We look at 12 crystals of space group R-3m that contain oxygen. The table gives their density and band gap. The values were calculated in GPAW with PBE. Note the mean atomic mass column. It is taken from the formula, not from the calculations.

```
crystal	density (g/cm³)	band gap (eV)	mean atomic mass (u)
LiCoO2	4.9	1.0	24
MgFeO2	4.8	0.0	28
BaMgC2O6	3.7	4.1	28
NaNbO2	5.5	0.0	37
Mg3Cd2O5	5.6	1.7	38
NaRhO2	5.8	1.1	39
InCu3O2	5.6	0.0	56
NaLuO2	7.1	3.6	57
HfSnO4	9.0	2.2	60
MgPtO2	8.9	0.0	63
CrAuO2	9.4	0.4	70
TlAuO2	12.0	0.0	108
```

Crystals with a higher density mostly have a higher mean atomic mass as well. The trend fails for LiCoO2 and BaMgC2O6. Their density values are 4.9 g/cm³ and 3.7 g/cm³. Their mean atomic mass values are 24 u and 28 u. The mean atomic mass of LiCoO2 is lower, although its density is higher. BaMgC2O6 has heavier atoms than LiCoO2, yet it is less dense. The reason is the volume per atom, which is 12.626 Å³ for BaMgC2O6 and 8.302 Å³ for LiCoO2. Since density is mean atomic mass divided by this volume, the extra room decides the result. TlAuO2 has the highest density in the table, 12.0 g/cm³. The lowest density belongs to BaMgC2O6, with 3.7 g/cm³.

Keep in mind that PBE usually gives band gaps smaller than the measured values.